### Static permittivity and bulk modulus of crystals that contain calcium

Calculations with PBEsol in VASP 6.6.1 gave the static permittivity and bulk modulus of 8 crystals that contain calcium shown in the table.

| crystal | structure | static relative permittivity | bulk modulus (GPa) |
|---|---|---|---|
| CaTaNO2 | P4mm | 32.65 | 130 |
| Sr2CaO3 | P-3m1 | 18.25 | 100 |
| SrCaO2 | P-3m1 | 17.71 | 103 |
| CaPbCl4 | R-3m | 16.65 | 43 |
| CaZnO2 | R3m | 9.91 | 100 |
| Ca2BrCl3 | P-6m2 | 8.73 | 27 |
| CaMg2C3N6 | C2/m | 8.47 | 93 |
| CaSiF6 | Fm-3m | 4.43 | 69 |

Bulk modulus: maximum 130 GPa for CaTaNO2, minimum 27 GPa for Ca2BrCl3. Static permittivity and bulk modulus tend to rise together across the table. CaPbCl4 and CaMg2C3N6 do not follow this tendency. The static permittivity of CaPbCl4 is higher (16.65 vs. 8.47), yet its bulk modulus is lower than that of CaMg2C3N6 (43 GPa vs. 93 GPa). A further exception is Ca2BrCl3, which has the higher static permittivity (8.73 against 4.43 for CaSiF6), yet its bulk modulus is lower than that of CaSiF6 (27 GPa against 69 GPa).